### Table of Debye temperature, elastic constant C44, bulk modulus and elastic constant C13 for crystals that contain gallium

Using UPET and PET-OMAD-S, the Debye temperature, elastic constant C44, bulk modulus and elastic constant C13 were calculated for 17 crystals that contain gallium, as listed in the table below.

\begin{tabular}{lrrrrr}
\hline
crystal & structure & elastic Debye temperature (K) & C44 (GPa) & bulk modulus (GPa) & C13 (GPa) \\
\hline
Sc2GaN3 & I4/mmm & 795.90 & 164 & 204.19 & 136 \\
GaAuO2 & P6\_3/mmc & 354.81 & 34 & 166.64 & 109 \\
GaIr2Bi & P-6m2 & 215.06 & 82 & 147.52 & 117 \\
Ga5BP2N4 & P3m1 & 554.43 & 70 & 146.20 & 73 \\
LiGaO2 & R-3m & 614.67 & 45 & 130.74 & 38 \\
TiGa & P4/mmm & 412.95 & 100 & 114.09 & 87 \\
Ga2S3 & R-3c & 329.03 & 18 & 90.73 & 54 \\
AlGa3P4 & P3m1 & 416.64 & 36 & 78.24 & 37 \\
Ga2BSbAs2 & I-4m2 & 317.32 & 48 & 74.36 & 52 \\
LaGa2 & P6/mmm & 282.53 & 43 & 66.57 & 45 \\
Ga6SbAs2P3 & P3m1 & 318.72 & 30 & 65.81 & 32 \\
Ga5Sb2As2P & R3m & 285.85 & 30 & 58.27 & 31 \\
GaCdSbSe & R3m & 210.66 & 18 & 48.38 & 29 \\
Mg4GaSb & R-3m & 330.61 & 28 & 43.88 & 26 \\
Ga2CdS4 & I-4 & 277.25 & 32 & 39.83 & 33 \\
Mg2GaAgTe4 & I-42m & 183.40 & 18 & 38.82 & 32 \\
LiGaTe2 & I-42d & 169.19 & 17 & 27.84 & 25 \\
\hline
\end{tabular}

The bulk modulus ranges from 27.84 GPa for LiGaTe2 up to 204.19 GPa for Sc2GaN3. Crystals with a higher bulk modulus mostly have a higher elastic constant C13 as well. Ga5Sb2As2P and Ga2CdS4 go against this: Ga5Sb2As2P has a bulk modulus of 58.27 GPa and Ga2CdS4 one of 39.83 GPa, but the elastic constant C13 is 31 GPa for Ga5Sb2As2P and 33 GPa for Ga2CdS4, so that of Ga5Sb2As2P is lower. The 5 crystals that contain antimony have a mean bulk modulus of 58.14 GPa, the others one of 104.28 GPa.